# Table of surface energy and mean nearest-neighbour distance for films that contain phosphorus

This table gives calculated values of the surface energy and mean nearest-neighbour distance for 9 films that contain phosphorus. All values come from MACE-MPA-0 calculations run in MACE 0.3.16.

```
crystal         crystal structure    film  surface energy (J/m²)  mean nearest-neighbour distance (Å)
InBP2(11-20)                 P3m1   5.5 Å                   0.02                                 2.08
K4ZnAsP(11-20)                R3m  14.1 Å                   0.28                                 2.82
ZnGeP2(110)                 I-42d   3.8 Å                   0.57                                 2.32
GaP(11-20)               wurtzite   3.8 Å                   0.64                                 2.31
Ga5InP6(010)                   Cm   5.8 Å                   0.69                                 2.36
NbP(110)                   I4_1md   3.5 Å                   1.80                                 2.48
CrP(010)                     Pnma   6.0 Å                   1.91                                 2.27
Cr2WP3(11-20)               P-6m2   6.2 Å                   2.11                                 2.30
Ta2AsP(010)                  Imm2   6.8 Å                   2.15                                 2.52
```

No clear connection between the mean nearest-neighbour distance and the surface energy can be seen in this table.